This table covers 14 point defects in crystals that contain nitrogen. Its columns give the distance to the site's neighbours, maximum gap near the Fermi level and change in volume per atom, computed with PBEsol using the unnamed code.

\begin{tabular}{lrrrrr}
\hline
crystal & crystal structure & defect & mean distance to neighbours (Å) & max. gap near the Fermi level (eV) & change in volume (\%) \\
\hline
AgBC4N4 & P-43m & P-doped, cell of 40 atoms & 1.546 & 3.506 & 2.12 \\
Si2CN4 & Aea2 & Ge-doped, cell of 28 atoms & 1.661 & 2.608 & -2.53 \\
MnCN2 & R-3m & As-doped, cell of 32 atoms & 1.727 & 0.251 & 4.97 \\
SiN2 & Pa-3 & B-doped, cell of 48 atoms & 1.851 & 4.826 & -1.04 \\
Ge2SnN4 & P2\_1/m & Ga-doped, cell of 42 atoms & 1.911 & 1.116 & 0.45 \\
GaN & zinc blende & Fe-doped, cell of 32 atoms & 1.953 & 0.919 & 0.06 \\
AlGa6InN8 & Pm & 6.25\% C & 1.958 & 1.425 & 0.89 \\
Si3N4 & P6\_3/m & Nb-doped, cell of 42 atoms & 1.969 & 2.171 & 2.27 \\
InAlN2 & Cm & O-doped, cell of 36 atoms & 2.075 & 0.891 & 0.63 \\
Hf3Ge3N8 & Imm2 & O-doped, cell of 28 atoms & 2.127 & 0.696 & -0.25 \\
Ta3N5 & Cmcm & 8.33\% Sn & 2.160 & 1.392 & 1.12 \\
Sc2GaN3 & Cmc2\_1 & Mg-doped, cell of 36 atoms & 2.192 & 1.217 & -0.34 \\
Ge2N2O & Cmc2\_1 & 4.17\% P & 2.255 & 2.548 & 1.02 \\
Sc2GaIn2N5 & Cm & S-doped, cell of 30 atoms & 2.491 & 1.466 & 5.17 \\
\hline
\end{tabular}

The distance to the site's neighbours and the change in volume per atom do not track each other here. Knowing one tells you little about the other. In the table, S-doped Sc2GaIn2N5 has the largest change in volume per atom. That value is 5.17 %. At the other end sits Ge-doped Si2CN4, with −2.53 %. 3 of the crystals contain silicon. Their average change in volume per atom comes to −0.43 %. The other crystals average 1.44 %.